For 7 crystals that contain boron, the band gaps given below were obtained from PBE+D3 calculations carried out in SIESTA. The calculations were performed on structures relaxed beforehand with PBE. The mean atomic mass is not a result of the calculations but follows directly from the chemical formula.

| crystal | structure | band gap (eV) | mean atomic mass (u) |
|---|---|---|---|
| AlB5N6 | P3m1 | 3.276 | 14 |
| Mg3B2S6 | Pnnm | 1.737 | 26 |
| Mg3B2O6 | Pnnm | 5.167 | 17 |
| Mg3B2Se6 | Pnnm | 1.371 | 52 |
| Cd2B2O5 | P-1 | 2.490 | 36 |
| InB2P3 | R3 | 0.534 | 38 |
| InBSbP | P3m1 | 0.314 | 70 |

Mg3B2O6 and InBSbP mark the two ends of the band gap range, at 5.167 eV and 0.314 eV respectively. A larger band gap is, for most entries, accompanied by a lower mean atomic mass. The trend does not hold for Mg3B2O6 and AlB5N6. Although the band gap of Mg3B2O6, 5.167 eV, is larger than that of AlB5N6, 3.276 eV, the mean atomic mass of Mg3B2O6 (17 u) is higher than that of AlB5N6 (14 u). Replacing one element successively by those below it in its group lowers the band gap at each step (Mg3B2O6 5.167 eV, Mg3B2S6 1.737 eV, Mg3B2Se6 1.371 eV). Band gaps calculated with PBE+D3 are usually smaller than measured ones.